Calculations with MACE-MPA-0 in MACE provided the formation energy and Poisson's ratio of 8 crystals that contain oxygen, which are summarized in the table below. The mean atomic mass requires no calculation of the crystal. It is obtained from the formula alone.

| crystal | structure | formation energy (eV/atom) | Poisson's ratio | mean atomic mass (u) |
|---|---|---|---|---|
| LiInO | P4/mmm | −1.23 | 0.310 | 45.9 |
| Cs3Rb3Br2O2 | Fmmm | −1.36 | 0.264 | 84.7 |
| AlIn3O6 | R-3 | −2.02 | 0.321 | 46.7 |
| MgZnSiGeO6 | R3 | −2.28 | 0.291 | 28.6 |
| Rb2NaTi2AgO6 | C2 | −2.33 | 0.348 | 41.1 |
| HfGeO4 | I4_1/amd | −2.76 | 0.329 | 52.5 |
| SrCaZr2O6 | Cmmm | −3.35 | 0.258 | 40.6 |
| La2ScTiO6 | P4/mmm | −3.43 | 0.293 | 46.7 |

Comparing the mean atomic mass with the Poisson's ratio across the table reveals no consistent pattern. Among these crystals, Rb2NaTi2AgO6 has the highest Poisson's ratio (0.348), while SrCaZr2O6 has the lowest (0.258). These calculations say nothing about whether all of the crystals can be made, and some of them have so far been described only on paper.